Below you'll find 17 crystals that contain phosphorus with their volume per atom and density. These are calculated values. The method was MACE-MPA-0, run in MACE. The mean atomic mass was not calculated. It is read off from the formula of each crystal. Keep in mind that these calculations say nothing about whether each crystal can actually be made. A few are known only on paper.

| crystal | structure | volume per atom (Å³) | density (g/cm³) | mean atomic mass (u) |
|---|---|---|---|---|
| Al6PN5 | Cm | 12.1 | 3.006 | 21.91 |
| KNiP3O9 | R3 | 15.2 | 2.619 | 23.91 |
| GaB2PN2 | P3m1 | 9.6 | 4.314 | 25.06 |
| AlP | Pa-3 | 19.3 | 2.492 | 28.98 |
| Al2GaBP4 | Pm | 18.5 | 2.904 | 32.30 |
| MgCdSi2P4 | I-4 | 21.6 | 3.051 | 39.60 |
| Ca2Ni6P5 | I4/mmm | 13.8 | 5.433 | 45.17 |
| Al3GaInAs2P3 | Pm | 22.9 | 3.688 | 50.83 |
| Fe3NiAsP | Pmn2_1 | 11.8 | 7.813 | 55.35 |
| Ga3InP4 | P-4m2 | 22.3 | 4.168 | 55.99 |
| GaIn3P4 | Cmmm | 20.1 | 5.567 | 67.26 |
| In3P2N | P3m1 | 22.8 | 5.103 | 70.07 |
| Ag3Bi2PS6 | P-3m1 | 21.1 | 6.322 | 80.41 |
| In3SbPN | Imm2 | 25.1 | 5.646 | 85.20 |
| CdHgPCl | Pmm2 | 29.4 | 5.356 | 94.86 |
| BaCd2SbP | P3m1 | 29.7 | 5.753 | 102.98 |
| LaPbP | P-6m2 | 26.7 | 7.809 | 125.69 |

BaCd2SbP comes out with the largest volume per atom, 29.7 Å³. At the other end is GaB2PN2, with 9.6 Å³. Crystals with a larger volume per atom mostly have a higher mean atomic mass as well. It is a tendency, not a strict rule.

AlP is one case that doesn't fit. Its volume per atom of 19.3 Å³ is larger than the 11.8 Å³ of Fe3NiAsP. Its mean atomic mass of 28.98 u is lower than the 55.35 u of Fe3NiAsP. For the 3 crystals that contain cadmium, I get a mean volume per atom of 26.9 Å³. The remaining ones give 18.7 Å³.